### Results for crystals that contain aluminium: formation energy, density and volume per atom

Using Quantum ESPRESSO with PBE+D3, we computed formation energy, density and volume per atom for 7 crystals that contain aluminium. The values follow. The mean atomic mass is taken from the formula rather than computed.

```
crystal,formation energy (eV/atom),mean atomic mass (u),density (g/cm³),volume per atom (Å³)
AlIn (WC type),0.21,71,5.41,21.75
AlGaInSb3 (P3m1),-0.13,96,5.08,31.44
AlBSbN (P-6m2),0.31,43,4.20,17.15
Al2SbAs (P3m1),-0.28,63,3.96,26.25
AlInP2 (R3m),-0.42,51,3.66,23.08
AlSbP2 (R3m),-0.08,53,3.43,25.53
AlBPN (P-6m2),-0.49,21,2.33,14.75
```

The volume per atom spans from 14.75 Å³ for AlBPN to 31.44 Å³ for AlGaInSb3. Broadly, a crystal with a larger volume per atom also has a higher mean atomic mass. An exception: AlSbP2 has the larger volume per atom (25.53 Å³ against 21.75 Å³ for AlIn) but a lower mean atomic mass (53 u against 71 u). Crystals that contain antimony (4 in all) average 25.09 Å³ in volume per atom, against 19.86 Å³ for the remaining ones.